**Volume per atom, density and band gap for a set of crystals of three elements**

Given: the volume per atom, density and band gap of 19 crystals of three elements, as calculated with revPBE+D3(BJ) in Quantum ESPRESSO 7.5. Only the mean atomic mass is taken from the formula. The calculations do not supply it.

```
crystal	volume per atom (Å³)	density (g/cm³)	mean atomic mass (u)	band gap (eV)
NaLiCl2 (P4/mmm)	18.993	2.20	25	5.970
Rb3Ca2Cl7 (I4/mmm)	32.589	2.48	49	5.228
SiGeO4 (Cmmm)	8.665	5.26	27	3.103
GaAlN2 (P3m1)	10.852	4.77	31	3.014
B4PN3 (P-43m)	7.136	3.38	15	1.762
AlInP2 (P-4m2)	22.283	3.80	51	1.656
Al3GaP4 (P-43m)	19.811	2.88	34	1.653
LiBiO2 (P4mm)	13.500	7.62	62	1.469
InAlN2 (R3m)	12.812	5.50	42	0.881
GaInP2 (P3m1)	22.423	4.56	62	0.802
NaTlO2 (R-3m)	13.610	7.91	65	0.766
KBiO2 (P4mm)	17.263	6.74	70	0.741
GaInN2 (P3m1)	13.445	6.56	53	0.393
GaB3P4 (P-43m)	13.148	3.57	28	0.305
GaInSb2 (P3m1)	31.355	5.67	107	0.000
Mg2CdAg (Heusler)	18.180	6.14	67	0.000
In4PN3 (P-43m)	17.933	6.16	67	0.000
LaAlGe (I4_1md)	22.519	5.86	80	0.000
GaInAs2 (P3m1)	25.380	5.47	84	0.000
```

- Where the band gap is larger, the mean atomic mass tends to be lower.
- The tendency does not hold for LiBiO2 against GaB3P4. With a band gap of 1.469 eV against 0.305 eV, LiBiO2 still has a mean atomic mass of 62 u, which is higher than the 28 u of GaB3P4.
- Likewise, Rb3Ca2Cl7 has a larger band gap than B4PN3, 5.228 eV compared with 1.762 eV, and still its mean atomic mass is higher, 49 u compared with 15 u.